**Calculated volume per atom, maximum zone-centre phonon frequency without LO shift and bulk modulus of crystals of space group R3m that contain tellurium**

We calculate the volume per atom, maximum zone-centre phonon frequency without LO shift and bulk modulus of 13 crystals of space group R3m that contain tellurium with PBE, using the unnamed code, and collect the results in the table below.

```
crystal       volume per atom (Å³)  max. phonon at Γ, no LO shift (cm⁻¹)  bulk modulus (GPa)
Al2TeC                       19.59                                 673.1               59.54
TiZnTeC                      19.83                                 755.0               45.38
Zn3Cd2Te2S3                  26.16                                 302.6               48.70
Zn3Cd2Te3Se2                 29.64                                 190.2               42.92
Pb4TeSeS2                    29.76                                 210.7               47.04
LiGaTe2                      30.63                                 359.1               24.35
CdHgTeS                      31.41                                 240.4               39.71
MgHgTeSe                     31.87                                 231.4               37.56
Cd2TeSe                      32.92                                 163.1               39.05
HgZnTe2                      33.04                                 161.5               37.80
CdHgTeSe                     33.26                                 148.4               38.50
HgCdTe2                      36.52                                 131.0               34.59
LiYTe2                       37.53                                 270.9               18.01
```

In most cases a higher bulk modulus comes with a smaller volume per atom. A comparison of CdHgTeSe and LiGaTe2 runs against this tendency. CdHgTeSe has the higher bulk modulus of the two (38.50 GPa against 24.35 GPa), while its volume per atom (33.26 Å³) is larger than that of LiGaTe2 (30.63 Å³). For the 5 crystals that contain mercury, the mean volume per atom is 33.22 Å³, compared with 28.26 Å³ for the rest.